Computed band gaps of crystals of three elements

This table holds band gaps of 8 crystals of three elements. None of it is measured. I calculated everything with PBE in GPAW 26.7.0. Before computing the values, I relaxed the structures with PBEsol. The mean atomic mass column comes straight from the formula. PBE tends to give band gaps below the measured values.

| crystal | structure | mean atomic mass (u) | band gap (eV) |
|---|---|---|---|
| CaTa2Pb2 | P4/nmm | 163.28 | 0.0 |
| ZrTiO4 | Pmn2_1 | 33.85 | 3.2 |
| Mg3Zn2S5 | Immm | 36.40 | 1.4 |
| Ba3GeO5 | I4/mcm | 62.73 | 3.0 |
| Al6RhIr5 | P4/mmm | 102.16 | 0.0 |
| MgCoF4 | Cmmm | 26.54 | 0.5 |
| CuBiTe2 | P3m1 | 131.93 | 0.0 |
| Ti2ZnSn | Pmmm | 69.96 | 0.0 |

A higher mean atomic mass tends to go with a smaller band gap, though not in every case. One exception: Ba3GeO5 has a higher mean atomic mass than MgCoF4, 62.73 u against 26.54 u, but its band gap is larger, 3.0 eV against 0.5 eV.